Band gap and effective electron mass in crystals of space group R-3m, calculated values

For 9 crystals of space group R-3m, the table gives the band gap and effective electron mass as calculated with LDA using FLEUR. Relaxation of the crystal structures was done first, with PBE+D3(BJ). Unlike the other columns, the mean atomic mass follows directly from the formula.

```
crystal	mean atomic mass (u)	band gap (eV)	electron mass (mₑ)
MgCl2	32	5.165	0.36
CaCl2	37	4.900	0.89
ZnCl2	45	3.890	0.34
MgAl2Se2S2	43	2.095	0.19
HfNCl	76	2.071	0.97
PbI2	154	1.998	0.31
ZrNCl	47	1.703	0.88
HgPbI4	153	1.067	0.42
Sc2Se3	65	0.908	0.51
```

The band gap ranges from 0.908 eV for Sc2Se3 to 5.165 eV for MgCl2. A larger band gap mostly goes with a lower mean atomic mass. One exception is PbI2. It has a larger band gap than Sc2Se3, 1.998 eV against 0.908 eV, but a higher mean atomic mass, 154 u against 65 u.